**Calculated change in volume per atom and distance to the site's neighbours of point defects in crystals that contain selenium**

For 8 point defects in crystals that contain selenium, the change in volume per atom and distance to the site's neighbours were calculated with PET-OMat-S+D3(BJ), using UPET 0.3.1. The values are given in the table below.

| crystal | crystal structure | defect | change in volume (%) | mean distance to neighbours (Å) |
|---|---|---|---|---|
| Ga2TeSe | P-6m2 | 25% As | -1.4 | 2.45 |
| TiSn2Se2S4 | P3m1 | 25% Al | -2.9 | 2.54 |
| Zn2SeS | R3m | Mg-doped, cell of 28 atoms | 1.0 | 2.47 |
| Ga2SeS | P-6m2 | Sb-doped, cell of 32 atoms | 1.4 | 2.61 |
| SnSeS | P3m1 | Br-doped, +0.75% biaxial strain in the (0001) plane, cell of 27 atoms | -0.3 | 2.89 |
| GaIn3TeSe3 | P3m1 | As-doped, cell of 32 atoms | -0.6 | 2.50 |
| Sn5Se6S4 | P-3m1 | 25% P | -1.9 | 2.54 |
| BiSe | P-3m1 | 16.7% Sb | -1.3 | 2.91 |

The values of the change in volume per atom and of the distance to the site's neighbours show no evident relation to each other in this table. The distance to the site's neighbours ranges from 2.45 Å for Ga2TeSe with 25% As to 2.91 Å for BiSe with 16.7% Sb.